Worked example with copper-doped crystals and their substitution energy and distance to the site's neighbours

Each row of the table below is one of 7 copper-doped crystals. The columns give the substitution energy and distance to the site's neighbours, which we calculated with r2SCAN+D3(BJ)-ATM in the unnamed plane-wave code.

```
crystal	crystal structure	defect	substitution energy (eV)	mean distance to neighbours (Å)
CdSe	rock salt	Cu-doped, cell of 32 atoms	1.669	2.7034
CaF2	fluorite	Cu-doped, cell of 24 atoms	8.336	2.2664
GeO2	Pbcn	Cu-doped, cell of 24 atoms	5.524	1.9283
GaAs	zinc blende	Cu-doped, cell of 32 atoms	2.001	2.3532
MgGeP2	I-42d	Cu-doped, cell of 40 atoms	1.846	2.3205
MgWO4	P2/c	Cu-doped, cell of 24 atoms	5.414	2.0768
CdTe	wurtzite	Cu-doped, cell of 36 atoms	1.521	2.5886
```

As a rule, a larger distance to the site's neighbours went along with a lower substitution energy in this table. The rule was a tendency, and it had exceptions. The trend did not hold for every pair. Cu-doped CdSe had the larger distance to the site's neighbours (2.7034 Å against 2.5886 Å), yet its substitution energy (1.669 eV) was higher than that of Cu-doped CdTe (1.521 eV). Of all the crystals, Cu-doped CdSe had the largest distance to the site's neighbours (2.7034 Å), while Cu-doped GeO2 had the smallest (1.9283 Å).

Each defect was neutral, and each defect energy was taken relative to the pure elements with which atoms were exchanged.